Calculated maximum shift of a host atom, gap between filled and empty levels and maximum atomic spin moment of hydrogen interstitials

The table gives calculated values for 6 hydrogen interstitials. It shows the maximum shift of a host atom, gap between filled and empty levels and maximum atomic spin moment. We used PBEsol in VASP 6.6.1 for all of them.

| crystal | crystal structure | defect | max. shift of a host atom (Å) | gap between filled and empty levels (eV) | max. spin moment of an atom (μB) |
|---|---|---|---|---|---|
| MgCr2O4 | I4_1/amd | H interstitial, cell of 29 atoms | 0.4 | 0.318 | 3.134 |
| CaF2 | I4/mmm | H interstitial, +1.5% biaxial strain in the (001) plane, cell of 25 atoms | 0.0 | 2.882 | 0.354 |
| SrF2 | fluorite | H interstitial, cell of 25 atoms | 0.0 | 3.000 | 0.354 |
| AlN | wurtzite | H interstitial, cell of 49 atoms | 0.0 | 0.908 | 0.260 |
| ScAsO4 | I4_1/amd | H interstitial, cell of 37 atoms | 0.6 | 0.483 | 0.228 |
| LiC | Immm | H interstitial, −1.2% biaxial strain in the (001) plane, cell of 33 atoms | 0.1 | 0.023 | 0.199 |

- The gap between filled and empty levels is largest for the H interstitial in SrF2, at 3.000 eV. It is smallest for the H interstitial in LiC, at 0.023 eV.
- In most cases, a larger maximum shift of a host atom goes with a smaller gap between filled and empty levels. There may be exceptions.
- The trend does not hold for the H interstitial in ScAsO4 and the H interstitial in LiC. The H interstitial in ScAsO4 has a maximum shift of a host atom of 0.6 Å and the H interstitial in LiC one of 0.1 Å. Still, the gap between filled and empty levels of the H interstitial in ScAsO4 is larger: 0.483 eV against 0.023 eV.